**Computed distance to the site's neighbours and change in volume per atom of point defects in crystals that contain hafnium**

Using PET-OMat-S+D3(BJ) in UPET, we computed the distance to the site's neighbours and change in volume per atom of 7 point defects in crystals that contain hafnium. The table summarizes these results.

| crystal | crystal structure | defect | mean distance to neighbours (Å) | change in volume (%) |
|---|---|---|---|---|
| HfSeS | P3m1 | 11.1% Bi | 3.08 | 0.5 |
| ZrHf3Se2S6 | Cm | I-doped, cell of 24 atoms | 2.92 | 1.6 |
| HfSiC2 | P3m1 | In-doped, cell of 36 atoms | 2.24 | 2.4 |
| ZrHf3O8 | Pmm2 | Sc-doped, cell of 24 atoms | 2.10 | 0.2 |
| Hf3TiO8 | I-42m | Zr-doped, cell of 24 atoms | 2.06 | 0.3 |
| HfTiO4 | P-42_1m | Nb-doped, cell of 24 atoms | 2.02 | 1.9 |
| HfSiO4 | I4_1/amd | Ru-doped, cell of 48 atoms | 1.84 | 1.8 |

The table gives no clear link between the change in volume per atom and the distance to the site's neighbours. The distance to the site's neighbours spans from 1.84 Å for Ru-doped HfSiO4 to 3.08 Å for HfSeS with 11.1% Bi.